# Effective electron mass, minimum direct gap, volume per atom and density of crystals of space group P4/mmm

Here you find calculated effective electron mass, minimum direct gap, volume per atom and density for 9 crystals of space group P4/mmm. The method is PBE+D3(BJ), and the program is CP2K.

| crystal | electron mass (mₑ) | minimum direct gap (eV) | volume per atom (Å³) | density (g/cm³) |
|---|---|---|---|---|
| Li2ClF | 0.611 | 6.79 | 12.584 | 2.254 |
| BaSrF4 | 0.529 | 6.61 | 18.608 | 4.476 |
| K2ClF | 0.500 | 5.10 | 26.280 | 2.095 |
| CsRbCl2 | 0.383 | 4.90 | 33.390 | 3.596 |
| Rb2ClF | 0.465 | 4.67 | 31.146 | 3.004 |
| CsRbBr2 | 0.332 | 4.11 | 37.945 | 4.138 |
| RbSrIBr2 | 0.374 | 3.88 | 44.639 | 3.421 |
| CsRbI2 | 0.312 | 3.53 | 45.557 | 4.303 |
| K6IBrO2 | 0.342 | 0.98 | 28.617 | 2.747 |

Compare the minimum direct gap and effective electron mass columns. Mostly, where the minimum direct gap is larger, the effective electron mass is larger too. Take CsRbCl2 and Rb2ClF. The minimum direct gap of CsRbCl2 is larger (4.90 eV vs. 4.67 eV), but its effective electron mass is smaller (0.383 mₑ vs. 0.465 mₑ). This goes against the trend. The minimum direct gap spans from 0.98 eV for K6IBrO2 to 6.79 eV for Li2ClF. The mean minimum direct gap is 2.80 eV for the 3 crystals that contain iodine. It is 5.36 eV for the remaining crystals.